Table of Poisson's ratio, density of states near the Fermi level and elastic constant C44 for crystals of space group Pm-3m

Calculated data: Poisson's ratio, density of states near the Fermi level and elastic constant C44 of 11 crystals of space group Pm-3m. Method: PBEsol. Program: VASP.

| crystal | Poisson's ratio | DOS within 0.2 eV of the Fermi level (states/eV per atom) | C44 (GPa) |
|---|---|---|---|
| MgNi3B | 0.36 | 0.748 | 24 |
| Zn4TeSe3 | 0.30 | 0.379 | 31 |
| La3InO | 0.27 | 0.605 | 37 |
| Y3InO | 0.25 | 0.550 | 53 |
| Lu3InP | 0.24 | 0.363 | 28 |
| Sc3InO | 0.23 | 0.636 | 72 |
| Mg3NiO4 | 0.23 | 0.194 | 121 |
| Ti3AlN4 | 0.22 | 0.364 | 181 |
| Y3MgO | 0.22 | 0.671 | 55 |
| Zr3NbC4 | 0.21 | 0.231 | 168 |
| KB6 | 0.20 | 0.255 | 79 |

A higher Poisson's ratio mostly goes with a lower elastic constant C44 in this table. An example that breaks the trend is Ti3AlN4, whose Poisson's ratio of 0.22 is higher than the 0.20 of KB6, but whose elastic constant C44 of 181 GPa is higher than the 79 GPa of KB6. La3InO and Lu3InP also break the trend. La3InO has the higher Poisson's ratio (0.27 against 0.24), but its elastic constant C44 of 37 GPa is higher than the 28 GPa of Lu3InP. Down one group: Sc3InO 0.23, Y3InO 0.25, La3InO 0.27. The Poisson's ratio rises at each step.